**Results for crystals of space group Amm2, effective electron mass and effective hole mass**

I calculated the effective electron mass and effective hole mass of 7 crystals of space group Amm2 with PBEsol in GPAW 26.7.0. The results are in the table. Structure relaxation was done earlier, with PBE. For completeness: the mean atomic mass is derived from the formula alone.

| crystal | electron mass (mₑ) | mean atomic mass (u) | hole mass (mₑ) |
|---|---|---|---|
| GeSnO3 | 0.37 | 48 | 1.798 |
| ZnBe3O4 | 0.45 | 20 | 1.305 |
| YTaPb2O6 | 0.45 | 78 | 0.744 |
| MgCd3S4 | 0.15 | 61 | 0.383 |
| Mg2Cd2Te3Se | 0.12 | 92 | 0.266 |
| Al4SbAs2P | 0.14 | 51 | 0.223 |
| MgCd3Te4 | 0.08 | 109 | 0.187 |

As a tendency, a larger effective hole mass goes with a larger effective electron mass. GeSnO3 and YTaPb2O6 go against this. The effective hole mass of GeSnO3 is larger (1.798 mₑ against 0.744 mₑ), but its effective electron mass is smaller (0.37 mₑ against 0.45 mₑ). Of the crystals, 3 contain oxygen. Their mean effective electron mass is 0.42 mₑ, that of the others 0.12 mₑ.